### Results for crystals of two elements: minimum direct gaps

The calculations used G0W0@PBE as implemented in ABINIT. They were carried out for 10 crystals of two elements. The table gives the resulting minimum direct gaps. Structures were not relaxed in this step. They had been relaxed beforehand with r2SCAN. Mean atomic masses come from the formulas alone. No calculation was needed for them.

| crystal | minimum direct gap (eV) | mean atomic mass (u) |
|---|---|---|
| LiF (rock salt) | 13.9 | 12.97 |
| LiCl (rock salt) | 9.1 | 21.20 |
| CsF (rock salt) | 8.5 | 75.95 |
| CaCl2 (Pnnm) | 8.5 | 36.99 |
| LiBr (rock salt) | 7.2 | 43.42 |
| LiI (rock salt) | 6.0 | 66.92 |
| TlCl (rock salt) | 4.0 | 119.91 |
| MgTe (wurtzite) | 3.7 | 75.95 |
| BAs (wurtzite) | 2.7 | 42.87 |
| PbSe (rock salt) | 0.5 | 143.09 |

The table shows a tendency. A larger minimum direct gap usually comes with a lower mean atomic mass. An exception appears with CsF and BAs. With 8.5 eV, CsF has the larger minimum direct gap, while BAs has 2.7 eV. The mean atomic mass of CsF, 75.95 u, is higher than the 42.87 u of BAs.

The 4 crystals that contain lithium have a mean minimum direct gap of 9.1 eV. The others have a mean of 4.7 eV. The series LiF 13.9 eV, LiCl 9.1 eV, LiBr 7.2 eV, LiI 6.0 eV follows one group of the periodic table downward. Each step lowers the minimum direct gap.